For 16 sodium-doped crystals, the distance to the site's neighbours and change in volume per atom given below were calculated at the PBEsol level using the unnamed plane-wave code.

| crystal | crystal structure | defect | mean distance to neighbours (Å) | change in volume (%) |
|---|---|---|---|---|
| KHg2 | Imma | Na-doped, cell of 24 atoms | 3.7014 | −2.0 |
| LaAlO3 | R-3c | Na-doped, cell of 40 atoms | 2.7263 | −0.7 |
| Sc4C3 | I-43d | Na-doped, cell of 28 atoms | 2.4322 | 0.1 |
| Cu2ZnSnSe4 | I-4 | Na-doped, cell of 32 atoms | 2.7216 | 0.1 |
| InCdAgSe3 | Cm | Na-doped, cell of 36 atoms | 2.7564 | 0.2 |
| CaMoO4 | I4_1/a | Na-doped, cell of 48 atoms | 2.4955 | 0.2 |
| Cu2HgSnTe4 | I-42m | Na-doped, cell of 32 atoms | 2.9155 | 0.5 |
| InSb | zinc blende | Na-doped, cell of 32 atoms | 2.9035 | 0.5 |
| BaSi2 | Pnma | Na-doped, cell of 24 atoms | 2.9871 | 0.7 |
| InP | wurtzite | Na-doped, cell of 36 atoms | 2.6851 | 0.7 |
| MgAl2O4 | Cmcm | Na-doped, cell of 42 atoms | 2.2299 | 1.0 |
| MgCu2O3 | Pmmn | Na-doped, cell of 48 atoms | 2.2976 | 1.2 |
| Li2S | antifluorite | Na-doped, cell of 48 atoms | 2.5943 | 1.8 |
| AlN | wurtzite | Na-doped, cell of 48 atoms | 2.2027 | 1.9 |
| LiTaO3 | R3c | Na-doped, cell of 40 atoms | 2.3182 | 2.1 |
| RuO2 | P4_2/mnm | Na-doped, cell of 24 atoms | 2.1880 | 2.8 |

The distance to the site's neighbours ranges from 2.1880 Å for Na-doped RuO2 to 3.7014 Å for Na-doped KHg2. Crystals with a larger change in volume per atom tend to have a smaller distance to the site's neighbours. The tendency does not hold for Na-doped BaSi2 and Na-doped Sc4C3. Although Na-doped BaSi2 has a larger change in volume per atom (0.7 %, against 0.1 % for Na-doped Sc4C3), its distance to the site's neighbours of 2.9871 Å is larger than the 2.4322 Å of Na-doped Sc4C3. A further exception concerns Na-doped Cu2HgSnTe4 and Na-doped Cu2ZnSnSe4. Na-doped Cu2HgSnTe4 has the larger change in volume per atom (0.5 % against 0.1 %), yet its distance to the site's neighbours (2.9155 Å) is larger than that of Na-doped Cu2ZnSnSe4 (2.7216 Å). A mean distance to the site's neighbours of 2.3759 Å is found for the 6 entries that contain oxygen, as against 2.7900 Å for the others.